Calculations with PBEsol in VASP provided the density of states near the Fermi level, formation energy and volume per atom of the 13 crystals of two elements in the table. The mean atomic mass is not a calculated result but follows directly from the chemical formula.

\begin{tabular}{lrrrrr}
\hline
crystal & structure & DOS within 0.2 eV of the Fermi level (states/eV per atom) & mean atomic mass (u) & formation energy (eV/atom) & volume per atom (Å³) \\
\hline
Pb5P & R32 & 0.528 & 177.83 & 0.1671 & 27.404 \\
Ag2Au3 & P-3m1 & 0.283 & 161.33 & 0.1359 & 19.121 \\
RuRe & P3m1 & 0.752 & 143.64 & -0.0591 & 13.939 \\
ZrTa & CsCl type & 1.865 & 136.09 & 0.1966 & 19.593 \\
Hf5Se4 & I4/m & 0.455 & 134.26 & -1.0347 & 20.500 \\
La8Se & P-62m & 1.422 & 132.25 & -0.3670 & 32.495 \\
PtRh7 & Fmm2 & 1.687 & 114.43 & 0.0430 & 13.737 \\
HgO & I4/mmm & 0.391 & 108.29 & -0.2365 & 14.241 \\
Ni4Pt & C2/m & 1.572 & 85.97 & -0.0243 & 11.453 \\
Ti3Mo5 & C2/m & 0.977 & 77.92 & -0.1040 & 15.355 \\
Fe2Ni & I4/mmm & 0.787 & 56.79 & 0.0013 & 10.874 \\
CrFe2 & Fmmm & 1.037 & 54.56 & 0.0332 & 10.854 \\
MnAl3 & Cu3Au type & 0.520 & 33.97 & -0.1324 & 13.885 \\
\hline
\end{tabular}

Crystals with a larger volume per atom tend to have a higher mean atomic mass, although not without exception. Compared with Ag2Au3, La8Se has a larger volume per atom (32.495 Å³ against 19.121 Å³) and nevertheless a lower mean atomic mass (132.25 u against 161.33 u). A further exception is Ti3Mo5: its volume per atom of 15.355 Å³ is larger than that of PtRh7 (13.737 Å³), yet its mean atomic mass of 77.92 u is lower than that of PtRh7 (114.43 u). Although the volume per atom of PtRh7 (13.737 Å³) is close to that of MnAl3 (13.885 Å³), their mean atomic mass differs markedly: 114.43 u against 33.97 u. With 32.495 Å³, the volume per atom of La8Se is the largest in the set. With 10.854 Å³, that of CrFe2 is the smallest.